## Crystals of space group P4/mmm: calculated Poisson's ratio, density and bulk modulus

This table contains 10 crystals of space group P4/mmm. Their Poisson's ratio, density and bulk modulus were computed in the unnamed plane-wave code with r2SCAN.

\begin{tabular}{lrrr}
\hline
crystal & Poisson's ratio & density (g/cm³) & bulk modulus (GPa) \\
\hline
HfTa3C4 & 0.213 & 14.007 & 314.6 \\
Ta3NbC4 & 0.230 & 12.740 & 333.1 \\
TaNb & 0.403 & 12.604 & 188.7 \\
Th2AsP & 0.340 & 10.091 & 105.3 \\
NbMo & 0.343 & 9.387 & 220.3 \\
In2TeSe & 0.299 & 6.508 & 50.5 \\
YGaN2 & 0.226 & 6.151 & 170.1 \\
Tl2ICl & 0.342 & 6.020 & 17.9 \\
Ti2NbAl5 & 0.220 & 4.214 & 124.6 \\
CaMgTi2P4 & 0.251 & 3.281 & 95.2 \\
\hline
\end{tabular}

A tendency is seen for the bulk modulus to rise with the density: a higher density mostly goes with a higher bulk modulus. One exception is given by In2TeSe, whose density (6.508 g/cm³) is higher than that of Ti2NbAl5 (4.214 g/cm³) while its bulk modulus (50.5 GPa) is lower than that of Ti2NbAl5 (124.6 GPa). Of all entries, Ta3NbC4 has the highest bulk modulus, at 333.1 GPa, while Tl2ICl has the lowest, at 17.9 GPa.